Project table of crystals of three elements with effective electron mass, band gap and effective hole mass

We ran LAK calculations in VASP on 10 crystals of three elements and collected their effective electron mass, band gap and effective hole mass in the table below. The atomic positions and cell shapes used here were obtained earlier with rev-vdW-DF2.

| crystal | electron mass (mₑ) | band gap (eV) | hole mass (mₑ) |
|---|---|---|---|
| ZnSnTe2 (Pmn2_1) | 0.2 | 0.4 | 0.262 |
| Ge2SeS (Pmn2_1) | 0.3 | 1.1 | 0.307 |
| GeSnO2 (P4/nmm) | 0.3 | 0.7 | 3.525 |
| GeSb2S4 (R3m) | 0.3 | 0.3 | 0.362 |
| WMo3Se8 (P-6m2) | 0.6 | 1.0 | 0.991 |
| WMo3S8 (P-6m2) | 0.6 | 1.0 | 0.766 |
| Sc4GeTe7 (P-3m1) | 0.7 | 0.6 | 0.409 |
| B5SbN6 (Cm) | 0.9 | 3.1 | 1.219 |
| B2CS (P3m1) | 1.2 | 2.0 | 0.514 |
| ZnSn3O4 (P4mm) | 1.2 | 1.3 | 0.784 |

There is a rough trend in the table: a larger band gap mostly comes with a larger effective electron mass. For Ge2SeS and Sc4GeTe7 the rule breaks down. The band gap is 1.1 eV for Ge2SeS and 0.6 eV for Sc4GeTe7, while the effective electron mass is 0.3 mₑ for Ge2SeS and 0.7 mₑ for Sc4GeTe7, so the effective electron mass of Ge2SeS is smaller. Of all the entries, B5SbN6 has the largest band gap, at 3.1 eV, and GeSb2S4 has the smallest, at 0.3 eV.